Maximum gap near the Fermi level and substitution energy for a set of tantalum-doped crystals that contain oxygen

VASP 6.6.1 calculations with PBEsol gave the maximum gap near the Fermi level and substitution energy of the 11 tantalum-doped crystals that contain oxygen in the table.

| crystal | crystal structure | defect | max. gap near the Fermi level (eV) | substitution energy (eV) |
|---|---|---|---|---|
| SnSO | P2_13 | Ta-doped, cell of 24 atoms | 0.34 | -3.24 |
| HfWO5 | Pmma | Ta-doped, cell of 28 atoms | 0.73 | -1.08 |
| ZnCdSn2O6 | R3 | Ta-doped, cell of 40 atoms | 1.34 | -3.19 |
| NbO2 | I4_1/a | Ta-doped, cell of 24 atoms | 1.54 | -0.16 |
| KNbO3 | R3m | Ta-doped, cell of 45 atoms | 2.13 | -0.55 |
| TiO2 | I4_1/amd | Ta-doped, cell of 30 atoms | 2.24 | 0.70 |
| ScNbSi2O8 | I-4m2 | Ta-doped, cell of 48 atoms | 2.97 | -0.67 |
| ZrHf2TiO8 | P-42m | Ta-doped, cell of 48 atoms | 3.25 | 2.96 |
| LaAlO3 | R-3c | Ta-doped, cell of 40 atoms | 3.44 | 7.38 |
| Y2O3 | C2/m | Ta-doped, cell of 45 atoms | 3.51 | 5.00 |
| YNbO4 | C2/c | Ta-doped, cell of 24 atoms | 3.58 | -0.40 |

Crystals with a larger maximum gap near the Fermi level tend to have a higher substitution energy. An exception: Ta-doped ScNbSi2O8 has a larger maximum gap near the Fermi level than Ta-doped NbO2 (2.97 eV against 1.54 eV), yet its substitution energy is lower (-0.67 eV against -0.16 eV). Ta-doped YNbO4 is another exception: its maximum gap near the Fermi level is larger than that of Ta-doped ZrHf2TiO8 (3.58 eV against 3.25 eV), yet its substitution energy, -0.40 eV, is lower than the 2.96 eV of Ta-doped ZrHf2TiO8. With almost equal maximum gaps near the Fermi level, 3.51 eV for Ta-doped Y2O3 and 3.58 eV for Ta-doped YNbO4, the two crystals still differ clearly in substitution energy: 5.00 eV against -0.40 eV.

The defects are neutral, and their energies are for atoms exchanged with the pure elements.